# Table of mean nearest-neighbour distance and density for crystals of space group I-43d

Calculated mean nearest-neighbour distance and density (method LDA, code VASP) are tabulated for 7 crystals of space group I-43d. Mean atomic masses are taken from the chemical formula, not calculated.

| crystal | mean nearest-neighbour distance (Å) | mean atomic mass (u) | density (g/cm³) |
|---|---|---|---|
| Si3N4 | 1.739 | 20.04 | 3.512 |
| Zr3As4 | 2.752 | 81.91 | 7.352 |
| La4Bi3 | 3.230 | 168.94 | 8.736 |
| Sr4Bi3 | 3.329 | 139.63 | 6.674 |
| Cu3As | 2.376 | 66.39 | 8.450 |
| Zr3P4 | 2.665 | 56.80 | 5.652 |
| Ba4Bi3 | 3.497 | 168.04 | 6.938 |

Crystals with a larger mean nearest-neighbour distance tend to have a higher mean atomic mass as well. Compare Sr4Bi3 and La4Bi3: mean nearest-neighbour distance 3.329 Å and 3.230 Å, mean atomic mass 139.63 u and 168.94 u. Despite the larger mean nearest-neighbour distance, Sr4Bi3 has the lower mean atomic mass. The mean nearest-neighbour distance ranges from 1.739 Å for Si3N4 to 3.497 Å for Ba4Bi3.

Densities from LDA are usually slightly high, because its volumes are usually slightly small.